**Calculated electron affinity and ionisation energy for films with (11-20) faces**

This table covers 16 films with (11-20) faces. Their electron affinity and ionisation energy were calculated in VASP 6.6.1 at the r2SCAN level. The structures had been relaxed beforehand with PBEsol.

| crystal | crystal structure | film | electron affinity (eV) | ionisation energy (eV) |
|---|---|---|---|---|
| SrCuSb(11-20) | P6_3/mmc | 8.9 Å | 2.69 | 3.7 |
| B2PN(11-20) | P3m1 | 8.6 Å | 3.75 | 4.8 |
| Hg5Se4S(11-20) | R3m | 6.5 Å | 4.54 | 5.5 |
| PbHCl(11-20) | P6_3/mmc | 7.8 Å | 3.22 | 4.6 |
| AlBN2(11-20) | P3m1 | 5.7 Å | 2.47 | 5.3 |
| Si3Ge(11-20) | R3m | 9.7 Å, H-capped | 3.51 | 4.8 |
| MgS2(11-20) | R-3m | 3.9 Å | 3.74 | 5.9 |
| AlAs(11-20) | wurtzite | 10.0 Å | 3.83 | 5.7 |
| Pb5Se2S3(11-20) | R-3m | 8.5 Å | 3.32 | 4.8 |
| NaMoO2(11-20) | R-3m | 5.7 Å | 1.83 | 1.9 |
| AlSb(11-20) | wurtzite | 8.7 Å | 3.79 | 5.3 |
| CaSb2O6(11-20) | P-31m | 10.5 Å | 5.22 | 7.5 |
| Ge2Sn(11-20) | P-3m1 | 6.3 Å, H-capped | 3.47 | 4.8 |
| Pb2SeS(11-20) | R-3m | 8.5 Å | 3.34 | 4.8 |
| AlH3(11-20) | R-3c | 11.0 Å | 4.28 | 6.9 |
| BaLiBi(11-20) | P-6m2 | 12.1 Å | 2.67 | 3.0 |

Looking across the table, electron affinity and ionisation energy mostly move together, a larger electron affinity usually meaning a higher ionisation energy. Compare B2PN(11-20) and AlBN2(11-20): B2PN(11-20) has the larger electron affinity, 3.75 eV against 2.47 eV, yet its ionisation energy of 4.8 eV is lower than the 5.3 eV found for AlBN2(11-20).